Maximum atomic spin moment, mean nearest-neighbour distance and density for a set of crystals of three elements

This table gives the maximum atomic spin moment, mean nearest-neighbour distance and density of 14 crystals of three elements. The figures were calculated, using PBEsol within VASP.

```
crystal   structure  max. spin moment of an atom (μB)  mean nearest-neighbour distance (Å)  density (g/cm³)
VCdO3          Cmcm                               1.0                                 1.86              4.4
TiSiN        Pmn2_1                               0.4                                 1.91              4.2
LiVO2        P4/mmm                               1.1                                 1.93              4.6
ZnNi2O4      I4_1/a                               0.7                                 1.93              6.0
NbVO4          P2_1                               1.6                                 1.97              5.3
Ta2CrN3       P-62m                               1.6                                 1.98             11.9
NdTaO4         P2/c                               2.8                                 2.00              8.3
YTiO3          R-3c                               0.7                                 2.04              5.4
Co3SiGe        P3m1                               0.8                                 2.28              7.7
DyIr3B2      P6/mmm                               4.7                                 2.35             16.0
ErNi2Si2     I4/mmm                               2.6                                 2.42              7.8
Al5NiW2      P4/mmm                               0.1                                 2.65              8.2
SmFe2Pb2     I4/mmm                               5.5                                 2.77             10.4
BaMnSn2      I4/mmm                               3.4                                 2.98              6.1
```

As a general trend, a crystal with a higher density tends to have a larger mean nearest-neighbour distance too. The trend does not hold for Ta2CrN3 and BaMnSn2. Although the density of Ta2CrN3 is higher (11.9 g/cm³ against 6.1 g/cm³), its mean nearest-neighbour distance of 1.98 Å is smaller than the 2.98 Å of BaMnSn2. With densities of 8.3 g/cm³ and 8.2 g/cm³, NdTaO4 and Al5NiW2 are close in this respect, yet the mean nearest-neighbour distance is 2.00 Å for the one and 2.65 Å for the other. Of the crystals listed, BaMnSn2 has the largest mean nearest-neighbour distance (2.98 Å) and VCdO3 the smallest (1.86 Å).